# Results for crystals that contain molybdenum: electron–phonon coupling constant, mean nearest-neighbour distance and phonon-limited resistivity at 300 K

Calculations with PBEsol in the unnamed plane-wave code provide the electron–phonon coupling constant, mean nearest-neighbour distance and phonon-limited resistivity at 300 K of 14 crystals that contain molybdenum, which are set out in the table below.

| crystal | electron–phonon coupling λ | mean nearest-neighbour distance (Å) | resistivity from phonons at 300 K (μΩ cm) |
|---|---|---|---|
| NbMoSiC (P3m1) | 0.9 | 2.2908 | 81.1 |
| Al5RhMo2 (P4/mmm) | 0.7 | 2.6909 | 66.8 |
| V3Al2MoN2 (P3m1) | 0.5 | 2.1810 | 44.4 |
| NbMoSi (Fmmm) | 0.7 | 2.5575 | 40.0 |
| GaMo3 (Pm-3n) | 0.4 | 2.5284 | 24.6 |
| TaNbMoP3 (P3m1) | 0.3 | 2.4821 | 24.4 |
| NbMoGe4 (P4/mmm) | 0.2 | 2.7054 | 22.0 |
| TaMoN2 (Pmm2) | 0.5 | 2.1840 | 20.4 |
| WMoSiC (P3m1) | 0.3 | 2.2770 | 20.3 |
| TaCo2Mo (Cmmm) | 0.6 | 2.6238 | 15.9 |
| TiTaMo2 (P4mm) | 0.6 | 2.7162 | 15.1 |
| Mo3Si (Pm-3n) | 0.4 | 2.5015 | 12.9 |
| V3MoN4 (P-6m2) | 0.1 | 2.0668 | 9.5 |
| Co2WMo (Cmmm) | 0.3 | 2.6053 | 7.2 |

Within this set, TiTaMo2 has the largest mean nearest-neighbour distance, at 2.7162 Å, whereas V3MoN4 has the smallest mean nearest-neighbour distance, at 2.0668 Å. The electron–phonon coupling constant offers little guidance as to the mean nearest-neighbour distance here, since the two show no clear connection across the table.